Calculated densities of states near the Fermi level of crystals of space group P4/mmm that contain sulfur

In the following table, 11 crystals of space group P4/mmm that contain sulfur are compared by their densities of states near the Fermi level, as calculated with PBE in FLEUR MaX-R8.1. No calculation is involved in the mean atomic mass, which is obtained from the formula of each crystal. Whether every one of these crystals can actually be made is not settled by such calculations. Some are known only on paper.

```
crystal     DOS within 0.2 eV of the Fermi level (states/eV per atom)  mean atomic mass (u)
HgPb3Te2S2                                                        0.3                   143
Hg2TeS                                                            0.5                   140
CdHg3Te2S2                                                        0.5                   129
CdPbSeS                                                           0.1                   108
CdPbS2                                                            0.1                    96
RuPbSO2                                                           0.7                    74
MgHgS2                                                            0.2                    72
BePbS2                                                            0.2                    70
NaInS                                                             0.3                    57
LaTiSO2                                                           0.4                    50
CaRuSO2                                                           0.6                    41
```

Averaged over the 3 crystals that contain oxygen, the density of states near the Fermi level is 0.6 states/eV per atom. The remaining crystals give a mean of 0.3 states/eV per atom. No clear relation between the density of states near the Fermi level and the mean atomic mass is apparent in this table.